SIESTA was used with LDA to calculate the density of states near the Fermi level and mean nearest-neighbour distance of 7 crystals that contain niobium. The table gives the results.

<table>
<tr><th>crystal</th><th>structure</th><th>DOS within 0.2 eV of the Fermi level (states/eV per atom)</th><th>mean nearest-neighbour distance (Å)</th></tr>
<tr><td>Sr2TiNbO6</td><td>P4/mmm</td><td>0.2</td><td>2.1058</td></tr>
<tr><td>NbAl</td><td>R-3m</td><td>0.7</td><td>2.8567</td></tr>
<tr><td>NbBi2SbF2</td><td>P-6m2</td><td>0.4</td><td>2.7606</td></tr>
<tr><td>NbVC2</td><td>R-3m</td><td>0.4</td><td>2.1183</td></tr>
<tr><td>NbWS4</td><td>P-6m2</td><td>0.4</td><td>2.4204</td></tr>
<tr><td>Ta2Nb3N5</td><td>R-3m</td><td>0.4</td><td>2.1700</td></tr>
<tr><td>CaNbO3</td><td>cubic perovskite</td><td>0.2</td><td>2.1419</td></tr>
</table>

In most pairs of crystals, the one with the larger mean nearest-neighbour distance also has the higher density of states near the Fermi level. CaNbO3 and NbVC2 break the tendency. With 2.1419 Å, the mean nearest-neighbour distance of CaNbO3 is larger than the 2.1183 Å of NbVC2. Its density of states near the Fermi level, 0.2 states/eV per atom, is lower than the 0.4 states/eV per atom of NbVC2. The mean nearest-neighbour distance ranges from 2.1058 Å for Sr2TiNbO6 to 2.8567 Å for NbAl. NbVC2 and CaNbO3 have nearly the same mean nearest-neighbour distance, 2.1183 Å and 2.1419 Å. Their density of states near the Fermi level differs clearly, 0.4 states/eV per atom against 0.2 states/eV per atom.